Lattice parameter a, transverse speed of sound, density and longitudinal speed of sound across crystals of space group P-43m that contain germanium, computed values

The values in the table are computed ones: the lattice parameter a, transverse speed of sound, density and longitudinal speed of sound of 8 crystals of space group P-43m that contain germanium, from SevenNet-l3i5 runs in SevenNet.

| crystal | a (Å) | transverse speed of sound (km/s) | density (g/cm³) | longitudinal speed of sound (km/s) |
|---|---|---|---|---|
| Pt4Si3Ge5 | 5.9254 | 1.0 | 9.80 | 3.7 |
| Pt4Si5Ge3 | 5.8618 | 1.2 | 9.39 | 4.2 |
| Mn8Ru4SiGe3 | 5.8788 | 2.1 | 8.91 | 5.5 |
| V4Co4SiGe3 | 5.5152 | 2.1 | 6.79 | 5.7 |
| Mn8Ru4Si3Ge | 5.8238 | 2.2 | 8.41 | 5.7 |
| Si4Ge3C | 5.3113 | 3.1 | 3.79 | 5.9 |
| V4Co4Si3Ge | 5.4675 | 2.5 | 6.06 | 6.6 |
| Si4GeC3 | 4.6875 | 4.6 | 3.56 | 7.6 |

Sorted from the highest longitudinal speed of sound to the lowest longitudinal speed of sound, the list starts with Si4GeC3 at 7.6 km/s and ends with Pt4Si3Ge5 at 3.7 km/s. If you compare two crystals from the table, the one with the higher longitudinal speed of sound usually has the lower density. An example that breaks the trend is V4Co4Si3Ge, which has a higher longitudinal speed of sound than Si4Ge3C (6.6 km/s and 5.9 km/s) but a density that is higher (6.06 g/cm³ and 3.79 g/cm³).